### Calculated maximum atomic spin moment and degree of spin polarisation near the Fermi level of crystals that contain lanthanum

Calculated values of maximum atomic spin moment and degree of spin polarisation near the Fermi level are given below for 8 crystals that contain lanthanum. All calculations were performed with r2SCAN in the unnamed code. The calculations were performed on structures relaxed in advance with PBEsol.

| crystal | structure | max. spin moment of an atom (μB) | degree of spin polarisation (%) |
|---|---|---|---|
| LaYV2O6 | P-3m1 | 1.502 | 100.0 |
| La2Co3 | Cmce | 1.252 | 27.6 |
| La2Co2Se2O3 | I4/mmm | 2.398 | 95.9 |
| KLaCrO3 | Imm2 | 2.679 | 28.3 |
| LaYCo2O6 | P-3m1 | 1.754 | 32.6 |
| LaSmPt2Rh2 | Imm2 | 5.554 | 50.0 |
| LaTiPb4 | P6/mmm | 1.853 | 7.6 |
| LaMnZn2 | P4/mmm | 3.792 | 3.4 |

No clear relation between the maximum atomic spin moment and the degree of spin polarisation near the Fermi level is seen in this table. The mean degree of spin polarisation near the Fermi level is 64.2 % for the 4 crystals that contain oxygen and 22.1 % for all others. At the top of the range in degree of spin polarisation near the Fermi level stands LaYV2O6 with 100.0 %. At the bottom stands LaMnZn2 with 3.4 %.